**Summary of density, minimum optical phonon frequency and maximum zone-centre phonon frequency without LO shift for crystals that contain oxygen**

This memo reports the density, minimum optical phonon frequency and maximum zone-centre phonon frequency without LO shift of 8 crystals that contain oxygen. All values were calculated with AM05 using SIESTA 5.4.2.

```
crystal           density (g/cm³)  min. optical phonon at Γ (cm⁻¹)  max. phonon at Γ, no LO shift (cm⁻¹)
SiCO4 (F-43m)               2.117                          −219.88                                  1288
Li2MoO4 (spinel)            3.791                           119.08                                   892
NbAlO4 (Pnc2)               5.022                           142.19                                   867
CoAsO3 (P4mm)               5.794                          −264.81                                   684
RbBiO2 (C2/c)               6.225                            60.71                                   509
LaCuSO (P4/nmm)             6.338                            71.00                                   464
CdO (wurtzite)              6.510                            57.46                                   432
In2O (Pn-3m)                6.186                           −89.98                                   319
```

The highest density in the table belongs to CdO (6.510 g/cm³). The lowest belongs to SiCO4 (2.117 g/cm³). The density tends to decrease as the maximum zone-centre phonon frequency without LO shift increases. Crystals whose maximum zone-centre phonon frequency without LO shift is higher mostly show a lower density. This does not hold for LaCuSO and In2O. The maximum zone-centre phonon frequency without LO shift is 464 cm⁻¹ for LaCuSO and 319 cm⁻¹ for In2O, whereas the density is 6.338 g/cm³ for LaCuSO and 6.186 g/cm³ for In2O, so that the density of LaCuSO is higher. In the table of phonon frequencies, negative entries denote imaginary frequencies, which indicate that the structure is not stable in this form.